**Crystals that contain oxygen: band gaps**

The band gaps of 9 crystals that contain oxygen were computed at the r2SCAN+rVV10 level with VASP. The table below collects the results. The crystal structures had been relaxed with PBE before these calculations. The mean atomic mass followed from the formula and was not part of the calculated results.

```
crystal    structure  mean atomic mass (u)  band gap (eV)
SrMn4PbO6       Cmmm                  50.9          0.000
TiWO4           Cmmm                  49.3          0.000
RuBiO3           R3c                  71.6          0.000
NbAsO4          Cmcm                  38.6          1.664
Zr2SeO3         Pmm2                  51.6          1.738
NbPO5         P4/nmm                  29.1          3.681
LiTaO3           R3c                  47.2          4.153
Sr2ZrSnO6       C2/m                  48.1          4.405
NaGaSi2O6       C2/c                  24.5          4.853
```

A larger band gap generally went together with a lower mean atomic mass. Zr2SeO3 and TiWO4 did not follow this tendency. Zr2SeO3 had the larger band gap of the two (1.738 eV against 0.000 eV), but its mean atomic mass of 51.6 u was higher than the 49.3 u of TiWO4.